### Results for crystals that contain gallium: heat capacity at 300 K and static permittivity

In the table that follows, 14 crystals that contain gallium are listed together with their heat capacity at 300 K and static permittivity. These values were not measured but calculated, with PBEsol in Quantum ESPRESSO.

```
crystal,structure,isobaric heat capacity at 300 K (J/(K·mol of atoms)),static relative permittivity
AlGaF6,R-3,19.92,5.59
GaInF6,R-3,21.23,6.30
GaF3,R-3c,20.79,6.49
GaAlN2,P-4m2,16.54,9.34
GaAlN2,P3m1,16.59,9.41
GaN,zinc blende,17.77,10.61
GaAlP2,P3m1,21.26,11.56
GaP,zinc blende,21.87,12.66
AlGaO3,R3c,17.59,12.68
Al2GaN3,I4/mmm,17.83,24.26
GaAlN2,R-3m,18.43,30.18
ScAlGaN3,P3m1,18.90,37.82
Sc2GaN3,P-3m1,19.54,45.81
YScGaN3,P3m1,20.41,50.13
```

In this table, knowing the heat capacity at 300 K of a crystal said little about its static permittivity. The 8 crystals that contain nitrogen had a mean heat capacity at 300 K of 18.25 J/(K·mol of atoms), the others one of 20.44 J/(K·mol of atoms). Of all the crystals listed, GaP had the highest heat capacity at 300 K and GaAlN2 (P-4m2) the lowest.